Computed data for crystals that contain zirconium: c-axis product of resistivity and mean free path, electron mean free path at 300 K and basal-plane Drude plasma energy

We calculated the c-axis product of resistivity and mean free path, electron mean free path at 300 K and basal-plane Drude plasma energy of 7 crystals that contain zirconium with PBEsol in the unnamed code. The table collects the results.

| crystal | structure | c-axis product of resistivity and mean free path (×10⁻¹⁶ Ω m²) | electron mean free path at 300 K (nm) | basal-plane Drude plasma energy (eV) |
|---|---|---|---|---|
| ZrTiCN | R3m | 9.128 | 7 | 6.0 |
| ZrTaC2 | P-4m2 | 14.686 | 9 | 4.6 |
| MgZr3 | I4/mmm | 29.932 | 5 | 2.6 |
| ZrTa2C3 | P-3m1 | 9.781 | 6 | 6.3 |
| ZrTiC | R3m | 22.336 | 7 | 3.9 |
| Zr2Ti2SiGe | P4mm | 16.191 | 4 | 3.6 |
| ZrTaCN | P3m1 | 11.447 | 11 | 3.4 |

- In general, the basal-plane Drude plasma energy is lower for crystals whose c-axis product of resistivity and mean free path is larger.
- ZrTiC runs against this tendency: its c-axis product of resistivity and mean free path is larger than that of ZrTaCN (22.336 ×10⁻¹⁶ Ω m² vs. 11.447 ×10⁻¹⁶ Ω m²), but its basal-plane Drude plasma energy is higher (3.9 eV vs. 3.4 eV).
- In the table, the highest basal-plane Drude plasma energy belongs to ZrTa2C3 (6.3 eV) and the lowest basal-plane Drude plasma energy to MgZr3 (2.6 eV).